## Results for point defects in crystals that contain tantalum: maximum shift of a host atom and outward shift of the neighbours

For 13 point defects in crystals that contain tantalum, the table gives the maximum shift of a host atom and outward shift of the neighbours. These are calculated values, obtained with PBEsol in VASP.

\begin{tabular}{lrrrr}
\hline
crystal & crystal structure & defect & max. shift of a host atom (Å) & mean outward shift of neighbours (Å) \\
\hline
TaC & rock salt & C vacancy, cell of 31 atoms & 0.04 & 0.04 \\
TaNbCN & P3m1 & C-on-N antisite (next to 3 Nb and 3 Ta), cell of 32 atoms & 0.04 & -0.02 \\
Zr3Ta3Al2C4 & P-3m1 & Al vacancy, cell of 35 atoms & 0.07 & -0.01 \\
TaInO4 & P2/c & Ta-on-In antisite, cell of 24 atoms & 0.15 & -0.13 \\
TaSbO5 & Pm & O vacancy (next to 2 Sb and 1 Ta), cell of 27 atoms & 0.33 & 0.02 \\
TaVO5 & Pnma & O vacancy (site 1 of 4), cell of 27 atoms & 0.28 & 0.21 \\
TiTaSi4 & Amm2 & Ti-on-Ta antisite, cell of 30 atoms & 0.04 & -0.03 \\
TaNbAl6 & C2/m & Al vacancy (next to 8 Al, 2 Nb and 2 Ta), cell of 23 atoms & 0.07 & -0.03 \\
TaVC2 & I4\_1/amd & V vacancy, cell of 31 atoms & 0.10 & 0.05 \\
LuScTa2O8 & P2 & O vacancy (next to 1 Lu, 1 Sc and 1 Ta), cell of 23 atoms & 0.10 & -0.03 \\
TaSiC2 & R3m & C-on-Si antisite, cell of 28 atoms & 0.34 & -0.27 \\
TaMo2Si2C5 & P3m1 & C vacancy (site 2 of 5), cell of 39 atoms & 0.35 & -0.04 \\
TaWMo2N4 & P2/m & Mo vacancy (site 1 of 2), cell of 31 atoms & 0.09 & 0.01 \\
\hline
\end{tabular}

The outward shift of the neighbours spans from -0.27 Å for the C-on-Si antisite in TaSiC2 to 0.21 Å for the O vacancy in TaVO5. Knowing the maximum shift of a host atom of a crystal here tells you little about its outward shift of the neighbours.